## A table of maximum zone-centre phonon frequency without LO shift, formation energy and minimum optical phonon frequency for crystals that contain niobium

For 7 crystals that contain niobium we list here the maximum zone-centre phonon frequency without LO shift, formation energy and minimum optical phonon frequency, which were obtained from calculations with HSE06, carried out in the unnamed plane-wave code.

| crystal | max. phonon at Γ, no LO shift (cm⁻¹) | formation energy (eV/atom) | min. optical phonon at Γ (cm⁻¹) |
|---|---|---|---|
| KSrNb2O6 (P4/mmm) | 755.2 | -2.7814 | 104.04 |
| NbS (NiAs type) | 397.0 | -1.0777 | 152.59 |
| Nb4Al3 (P6/mmm) | 497.2 | -0.3523 | 112.04 |
| Nb2Fe3Mo (R-3m) | 319.8 | 0.7338 | 73.15 |
| NaNbO3 (P4mm) | 690.4 | -2.5715 | 20.76 |
| Nb2AlN (R-3m) | 598.6 | -0.6773 | 123.21 |
| NbTe (NiAs type) | 205.8 | -0.2250 | 118.17 |

Comparing the maximum zone-centre phonon frequency without LO shift with the formation energy, one finds that a higher maximum zone-centre phonon frequency without LO shift goes with a lower formation energy in most of the table. A departure from this tendency is seen for Nb4Al3 and NbS. Of the two, Nb4Al3 has the higher maximum zone-centre phonon frequency without LO shift, 497.2 cm⁻¹ compared with 397.0 cm⁻¹, whereas its formation energy, -0.3523 eV/atom, is higher than the -1.0777 eV/atom of NbS. The formation energies range from -2.7814 eV/atom for KSrNb2O6 up to 0.7338 eV/atom for Nb2Fe3Mo.